A computational survey of maximum atomic spin moments in crystals that contain tungsten

Using SIESTA 5.4.2 at the revPBE level, we have calculated the maximum atomic spin moments of 8 crystals that contain tungsten. The results are collected in the table below. Prior to these calculations, all structures were relaxed using PBE. Values of the mean atomic mass are derived from the formula rather than from the calculations.

| crystal | structure | mean atomic mass (u) | max. spin moment of an atom (μB) |
|---|---|---|---|
| Co3W | Cu3Au type | 90 | 0.000 |
| Li2CuW2O8 | P-1 | 44 | 0.567 |
| Co2Ru4WMo | P-6m2 | 100 | 1.398 |
| HfTiWMoO8 | Pmmm | 53 | 1.432 |
| NiWO4 | P2/c | 51 | 1.576 |
| NbV2WO8 | P2/m | 42 | 1.666 |
| Nb2VWO8 | C2/m | 46 | 1.854 |
| Cr3WO8 | Pm | 39 | 2.565 |

A larger maximum atomic spin moment is, for the most part, accompanied by a lower mean atomic mass. One exception is HfTiWMoO8 relative to Li2CuW2O8. The maximum atomic spin moment is 1.432 μB for HfTiWMoO8 and 0.567 μB for Li2CuW2O8, but the mean atomic mass of HfTiWMoO8, 53 u, is higher than the 44 u of Li2CuW2O8. Cr3WO8 shows the largest maximum atomic spin moment of the set (2.565 μB). At the other end lies Co3W, with 0.000 μB.